Below are 9 crystals with the zinc-blende structure with their Young's modulus and Debye temperature, each calculated with Stillinger-Weber using LAMMPS 22 Jul 2025.

\begin{tabular}{lrr}
\hline
crystal & Young's modulus (GPa) & elastic Debye temperature (K) \\
\hline
HgTe & 38.9 & 138.3 \\
HgSe & 50.3 & 165.9 \\
HgS & 65.0 & 202.6 \\
ZnTe & 53.0 & 205.8 \\
CdSe & 78.5 & 255.1 \\
ZnSe & 70.6 & 265.7 \\
ZnS & 60.0 & 286.8 \\
CdS & 101.8 & 331.6 \\
GaN & 270.6 & 614.2 \\
\hline
\end{tabular}

If you sort the crystals by Debye temperature, the Young's modulus mostly increases along with it, though a few crystals break the pattern. One exception is ZnS, with a Debye temperature of 286.8 K and a Young's modulus of 60.0 GPa, compared with CdSe, with a Debye temperature of 255.1 K and a Young's modulus of 78.5 GPa. Its Debye temperature is higher, but its Young's modulus is lower. The Young's modulus spans from 38.9 GPa for HgTe to 270.6 GPa for GaN.